Table of minimum optical phonon frequency and density for crystals that contain cobalt

For 16 crystals that contain cobalt, MACE-MPA-0 calculations in MACE yield the minimum optical phonon frequency and density shown in the table.

```
crystal	min. optical phonon at Γ (cm⁻¹)	density (g/cm³)
FeCoB2 (Pmn2_1)	183.9	7.3
CoNi3Si2Ge2 (Pm)	122.8	7.1
CoNi3Pd2 (Amm2)	120.8	9.9
TaCo2Sn (Heusler)	117.5	12.1
MnFe3Co2 (Cmmm)	108.2	8.2
Al4CoPt (P4/mmm)	105.5	6.2
CoW7 (Cmmm)	98.1	18.0
Al2CoPt (P2_1)	97.2	9.5
Al2CoCu (R3m)	94.1	5.5
Ti3Al2Co2 (C2/m)	80.3	5.2
CoPdGe2 (Pmn2_1)	79.8	8.7
CoNi2Mo2 (I4mm)	72.4	9.6
CoAuPtSn (F-43m)	60.6	14.1
MgZn4CoO6 (P3m1)	52.5	4.9
CoPdGe (P6_3/mmc)	32.6	9.7
Pr2ZrCoO6 (Fm-3m)	-265.1	6.7
```

CoW7 has the highest density in the table, at 18.0 g/cm³, and MgZn4CoO6 the lowest, at 4.9 g/cm³. The table shows no clear relation between the minimum optical phonon frequency and the density. CoW7 and Al2CoPt share almost the same minimum optical phonon frequency (98.1 cm⁻¹, 97.2 cm⁻¹) and still differ clearly in density (18.0 g/cm³, 9.5 g/cm³). The phonon table reports each imaginary frequency with a minus sign. This signals that the structure, in this form, is not stable.